The table below lists the elastic constant C12, density and estimated Vickers hardness of 16 crystals of space group P3m1 that contain phosphorus, all calculated with PET-OMAD-S in UPET 0.3.1.

| crystal | C12 (GPa) | density (g/cm³) | estimated Vickers hardness (GPa) |
|---|---|---|---|
| Ga3As2P | 43 | 4.950 | 5.82 |
| Al2AsP | 55 | 3.067 | 5.71 |
| Al2InSbP2 | 48 | 4.003 | 4.08 |
| AlIn3Sb3P | 35 | 5.183 | 3.33 |
| Ga2In4Sb3P3 | 36 | 5.260 | 3.77 |
| In2PN | 58 | 5.650 | 5.37 |
| In3SbP2 | 38 | 5.180 | 3.66 |
| AlIn5Sb4P2 | 32 | 5.244 | 3.10 |
| Al6As5P | 45 | 3.495 | 5.61 |
| Al3In3As5P | 42 | 4.596 | 4.38 |
| Al3In3PN5 | 106 | 5.192 | 3.76 |
| GaBSbP | 60 | 5.126 | 8.58 |
| Al3SbAsP | 42 | 3.571 | 4.94 |
| GaInSbP | 41 | 5.215 | 3.47 |
| GaInP2 | 50 | 4.498 | 5.22 |
| Al2In6AsP7 | 47 | 4.395 | 4.79 |

The lowest estimated Vickers hardness is found for AlIn5Sb4P2 (3.10 GPa), the highest estimated Vickers hardness for GaBSbP (8.58 GPa). There is a general tendency for the estimated Vickers hardness to be higher where the elastic constant C12 is higher. This does not hold for Al3In3PN5 compared with Ga3As2P. With a higher elastic constant C12, 106 GPa versus 43 GPa, Al3In3PN5 nonetheless has a lower estimated Vickers hardness, 3.76 GPa versus 5.82 GPa.